Calculated work function and density of states near the Fermi level of films with (11-20) faces

The table below lists the work function and density of states near the Fermi level of 11 films with (11-20) faces, calculated with WC in SIESTA 5.4.2. Before these calculations, all structures had been relaxed using PBE.

| crystal | crystal structure | film | work function (eV) | DOS within 0.2 eV of the Fermi level (states/eV per atom) |
|---|---|---|---|---|
| AgSnTeSe(11-20) | R3m | 4.2 Å | 4.98 | 0.61 |
| Si5C3(11-20) | R3m | 7.9 Å | 4.69 | 0.29 |
| MgPtO2(11-20) | R-3m | 4.5 Å | 4.31 | 0.91 |
| WN(11-20) | WC type | 14.3 Å | 4.30 | 0.52 |
| ScAuGe(11-20) | P6_3mc | 4.4 Å | 4.22 | 0.39 |
| InAg(11-20) | WC type | 4.9 Å | 4.16 | 0.59 |
| CoAg(11-20) | R-3m | 5.4 Å | 4.01 | 1.23 |
| TaVC2(11-20) | – | 9 Å, V at the surface | 3.94 | 0.46 |
| TaN(11-20) | WC type | 4.4 Å | 3.88 | 1.06 |
| TaCu(11-20) | R-3m | 8.4 Å | 3.47 | 0.89 |
| ScVC2(11-20) | R-3m | 9.2 Å | 3.32 | 0.27 |

Among these crystals, AgSnTeSe(11-20) shows the largest work function (4.98 eV), while ScVC2(11-20) shows the smallest (3.32 eV). Within this set, the work function does not follow the density of states near the Fermi level in any recognizable way. Separating the 3 crystals that contain tantalum from the rest gives mean work function values of 3.76 eV and 4.25 eV respectively.